Results for crystals that contain indium: formation energy, mean nearest-neighbour distance and density

MACE 0.3.16 calculations at the MACE-MPA-0 level provide the formation energy, mean nearest-neighbour distance and density listed here for 8 crystals that contain indium. The column for mean atomic mass is derived from the formula alone.

\begin{tabular}{lrrrrr}
\hline
crystal & structure & formation energy (eV/atom) & mean nearest-neighbour distance (Å) & mean atomic mass (u) & density (g/cm³) \\
\hline
In2Ir & Fddd & -0.1732 & 2.7589 & 140.6 & 11.4 \\
Sc4GaIn3N8 & Pm & -0.8441 & 2.2431 & 44.1 & 6.2 \\
LiInSnO4 & Pmc2\_1 & -1.7162 & 2.0631 & 43.5 & 6.0 \\
YSc8InN10 & P-1 & -1.7014 & 2.2330 & 35.2 & 4.9 \\
In5AsP4 & R3m & -0.2311 & 2.5926 & 77.3 & 4.7 \\
ScAlInN3 & Cm & -1.0004 & 2.0154 & 38.1 & 4.7 \\
AlGa2InP4 & Cm & -0.4097 & 2.4026 & 50.6 & 3.8 \\
Na3InSe2 & Pmmm & -0.6433 & 2.8293 & 57.0 & 2.8 \\
\hline
\end{tabular}

As a rule, a higher mean atomic mass goes with a larger mean nearest-neighbour distance in this table, though not in every case. One exception is In2Ir: its mean atomic mass is higher than that of Na3InSe2 (140.6 u against 57.0 u), yet its mean nearest-neighbour distance is smaller (2.7589 Å against 2.8293 Å). With 2.8293 Å, Na3InSe2 has the largest mean nearest-neighbour distance listed, while ScAlInN3 has the smallest at 2.0154 Å. Whether every crystal listed here can actually be made is not settled by these calculations. Some are known only on paper.